The table lists minimum direct gaps for 9 crystals of space group R3m that contain selenium, calculated at the WC level with GPAW. Structures were relaxed beforehand with PBEsol. Mean atomic masses derive from the chemical formulas, not from the calculations.

\begin{tabular}{lrr}
\hline
crystal & minimum direct gap (eV) & mean atomic mass (u) \\
\hline
NaPTeSe & 0.99 & 65.13 \\
MgCdSe2 & 1.21 & 73.66 \\
NaAsTeSe & 1.22 & 76.12 \\
Cd2SeS & 0.56 & 83.96 \\
NaSbTeSe & 1.23 & 87.83 \\
ZnHgSeS & 0.20 & 94.25 \\
Sb3AsSe3 & 1.20 & 96.73 \\
NaBiTeSe & 1.38 & 109.64 \\
Tl3AsSe3 & 0.25 & 132.14 \\
\hline
\end{tabular}

Among these crystals, NaBiTeSe shows the largest minimum direct gap and ZnHgSeS the smallest, with 1.38 eV and 0.20 eV. The mean atomic mass appears unrelated to the minimum direct gap within this set. Crystals that contain tellurium (4 in total) average 1.21 eV in minimum direct gap, the others 0.68 eV.